Sulfur vacancies and their maximum shift of a host atom and defect formation energy

UPET 0.3.1 was used with PET-OMAD-S+D3(BJ) for all entries. The table holds maximum shift of a host atom and defect formation energy. It covers 9 sulfur vacancies.

| crystal | crystal structure | defect | max. shift of a host atom (Å) | defect formation energy (eV) |
|---|---|---|---|---|
| GeSnSeS3 | C2/m | S vacancy (next to 2 Ge and 1 Sn), cell of 23 atoms | 0.70 | 1.7 |
| WS2 | – | S vacancy, sheet, cell of 35 atoms | 0.07 | 2.3 |
| AlGa2InS6 | R3 | S vacancy (site 2 of 2), cell of 29 atoms | 1.08 | 2.7 |
| In4Se3S | P3m1 | S vacancy, cell of 31 atoms | 0.30 | 2.7 |
| Zn3CdSe2S2 | Cm | S vacancy (next to 3 Cd and 1 Zn), +2.4% biaxial strain in the (11-20) plane, cell of 31 atoms | 0.52 | 2.9 |
| WMoS4 | P-6m2 | S vacancy (next to 3 Mo), cell of 23 atoms | 0.05 | 3.5 |
| WSeS | – | S vacancy, sheet, cell of 35 atoms | 0.10 | 3.6 |
| WMoSeS3 | P3m1 | S vacancy (site 2 of 3), cell of 23 atoms | 0.03 | 3.6 |
| W2SeS3 | Pmn2_1 | S vacancy (site 2 of 3), cell of 23 atoms | 0.05 | 3.7 |

The S vacancy in W2SeS3 has the highest defect formation energy in the table, at 3.7 eV. The S vacancy in GeSnSeS3 has the lowest, at 1.7 eV. There is an inverse trend here. Where the maximum shift of a host atom is larger, the defect formation energy is mostly lower. The S vacancy in Zn3CdSe2S2 and the S vacancy in WS2 break this trend. The S vacancy in Zn3CdSe2S2 has the larger maximum shift of a host atom of the two, 0.52 Å against 0.07 Å. Yet its defect formation energy is higher: 2.9 eV against 2.3 eV. Split the table into two groups. The 5 crystals that contain tungsten have a mean defect formation energy of 3.3 eV. The rest average 2.5 eV. All defects here carry no charge. Atoms are exchanged with the pure elements.